**Calculated density and volume per atom of crystals with the wurtzite structure**

Calculations with OLYP in GPAW 26.7.0 give the density and volume per atom of the 6 crystals with the wurtzite structure collected in the table. Note the difference in kind: the mean atomic mass comes from the formula, not from the calculations.

| crystal | density (g/cm³) | mean atomic mass (u) | volume per atom (Å³) |
|---|---|---|---|
| SiC | 3.171 | 20 | 10.5 |
| GaN | 5.698 | 42 | 12.2 |
| GaP | 3.869 | 50 | 21.6 |
| CdS | 4.438 | 72 | 27.0 |
| GaAs | 4.914 | 72 | 24.4 |
| InAs | 5.198 | 95 | 30.3 |

There is a tendency for volume per atom and mean atomic mass to go together: a larger volume per atom generally comes with a higher mean atomic mass.